### Calculated elastic constant C11, Young's modulus and mean nearest-neighbour distance of crystals that contain gallium

The elastic constant C11, Young's modulus and mean nearest-neighbour distance of 10 crystals that contain gallium follow, all computed in UPET 0.3.1 with PET-OMAD-S.

```
crystal              C11 (GPa)  Young's modulus (GPa)  mean nearest-neighbour distance (Å)
TaGaNi2 (Heusler)          209                  92.66                                2.557
AlGa3In2N6 (P3m1)          264                 197.97                                1.962
GaCuSiSe4 (I-4)             67                  66.91                                2.332
LaGa2 (P6/mmm)             139                  99.10                                2.742
Al3Ga5Sb3As5 (P3m1)        100                  79.49                                2.500
GaIn2Sb2P (I-4m2)           89                  63.50                                2.617
AlGa7As6N2 (R3)            146                 115.53                                2.143
NaGaSi (P4/nmm)             55                  38.74                                2.753
GaInSb2 (I-42d)             64                  56.38                                2.695
AlGaHgTe4 (I-4)             40                  41.55                                2.661
```

- At the top in Young's modulus stands AlGa3In2N6 with 197.97 GPa, at the bottom NaGaSi with 38.74 GPa.
- Across the table, Young's moduli and elastic constants C11 mostly rise together.
- Not every pair follows the rule. The Young's modulus of GaCuSiSe4 is higher than that of GaIn2Sb2P, 66.91 GPa against 63.50 GPa, yet its elastic constant C11, 67 GPa, is lower than that of GaIn2Sb2P, 89 GPa.